All values in this table were calculated with LDA, using CP2K 2026.2. It covers the maximum atomic spin moment and work function of 9 films with (11-20) faces. The geometries used were taken from prior relaxations with PBE.

```
crystal	crystal structure	film	max. spin moment of an atom (μB)	work function (eV)
FeNi(11-20)	R-3m	5.0 Å	3.127	4.211
MnBi(11-20)	NiAs type	6.5 Å	4.249	4.324
MnCrTe2(11-20)	P-3m1	8.4 Å	4.389	4.425
MnNiGe(11-20)	P6_3/mmc	8.2 Å	3.642	4.574
Co3Ge2(11-20)	P-6m2	3.9 Å	1.373	4.689
CrNiTe2(11-20)	–	8 Å, Te at the surface	3.527	4.745
CrSb(11-20)	NiAs type	8.0 Å	3.749	4.750
CrAgS2(11-20)	R3m	7.1 Å	3.250	5.069
Fe2TeSe(11-20)	P-6m2	4.0 Å	3.235	5.123
```

The maximum atomic spin moment was largest for MnCrTe2(11-20) (4.389 μB) and smallest for Co3Ge2(11-20) (1.373 μB). The maximum atomic spin moment and the work function appeared unrelated for this set.